Results for crystals of space group Cm: bulk modulus and minimum optical phonon frequency

Below are the bulk modulus and minimum optical phonon frequency of 14 crystals of space group Cm. All values were calculated with PET-OMat-S using UPET.

| crystal | bulk modulus (GPa) | min. optical phonon at Γ (cm⁻¹) |
|---|---|---|
| Zn2Pb3Se2S3 | 31 | 32.6 |
| Cd6Te5S | 37 | 28.9 |
| Mg2Cd2TeSe3 | 42 | 35.7 |
| Al4InSb5 | 46 | 42.6 |
| AlIn2SbAs2 | 49 | 47.4 |
| Al3Ga2As2N3 | 83 | 35.9 |
| SiSnC | 102 | 87.2 |
| YSc4B2N7 | 117 | 114.4 |
| Ta2NbAsO10 | 134 | 24.9 |
| Ti2MoSi5Ge | 141 | 137.7 |
| Ni5Pt3Si8 | 169 | 77.2 |
| MnCo2NiB2 | 222 | 116.0 |
| TaNb3C2N2 | 233 | 126.8 |
| TaCr5N6 | 336 | 132.6 |

Minimum optical phonon frequency ranges from 24.9 cm⁻¹ for Ta2NbAsO10 to 137.7 cm⁻¹ for Ti2MoSi5Ge. Bulk modulus and minimum optical phonon frequency tend to rise together here: a higher minimum optical phonon frequency mostly comes with a higher bulk modulus.

Against the tendency, Al4InSb5 has a higher minimum optical phonon frequency than Ta2NbAsO10 (42.6 cm⁻¹ against 24.9 cm⁻¹) and still a bulk modulus that is lower, 46 GPa against 134 GPa. Minimum optical phonon frequency averages 36.1 cm⁻¹ among the 3 crystals that contain arsenic and 84.7 cm⁻¹ among the others.